Volume per atom and density for a set of crystals of space group I4/mmm that contain oxygen

The table lists volume per atom and density for 21 crystals of space group I4/mmm that contain oxygen, calculated with SevenNet-0 in SevenNet. The mean atomic mass follows directly from each formula and is not an output of the calculations.

```
crystal        volume per atom (Å³)  density (g/cm³)  mean atomic mass (u)
Hf2TiO6                      10.401            8.884                  55.6
Nd2NiO4                      13.759            7.089                  58.7
Ni2CuO3                       9.287            6.822                  38.2
Sr2Ti2Bi2OF2                 20.784            6.595                  82.5
Ba2CaNb4PbO12                13.945            6.463                  54.3
Sr2PbO4                      16.787            6.309                  63.8
La2MgO4                      13.841            6.275                  52.3
Ba3In2O5F2                   17.518            6.000                  63.3
Ba2ZrO4                      17.548            5.811                  61.4
Na2HgO2                      16.231            5.700                  55.7
BaO2                         17.380            5.393                  56.4
Sr2ZnCu2S2O2                 16.011            5.345                  51.5
Sr2Ti2Sb2OF2                 19.998            5.245                  63.2
Sr2MnO4                      13.389            5.212                  42.0
LiAgO                        13.904            5.207                  43.6
Ca4Bi2O                      27.195            5.184                  84.9
MgTi2O4                      10.562            4.133                  26.3
Ca4Sb2O                      25.991            3.832                  60.0
Ca2SiO4                      10.841            3.769                  24.6
NaCuO                        15.517            3.658                  34.2
Ca4As2O                      23.081            3.352                  46.6
```

Sorting by volume per atom roughly sorts by mean atomic mass as well, with higher mean atomic masses mostly among crystals of larger volume per atom. Not every pair fits. Although the volume per atom of NaCuO is larger than that of Hf2TiO6 (15.517 Å³, 10.401 Å³), its mean atomic mass, 34.2 u, is lower than the 55.6 u of Hf2TiO6. The volume per atom increases at each step down the group: Ca4As2O 23.081 Å³, Ca4Sb2O 25.991 Å³, Ca4Bi2O 27.195 Å³.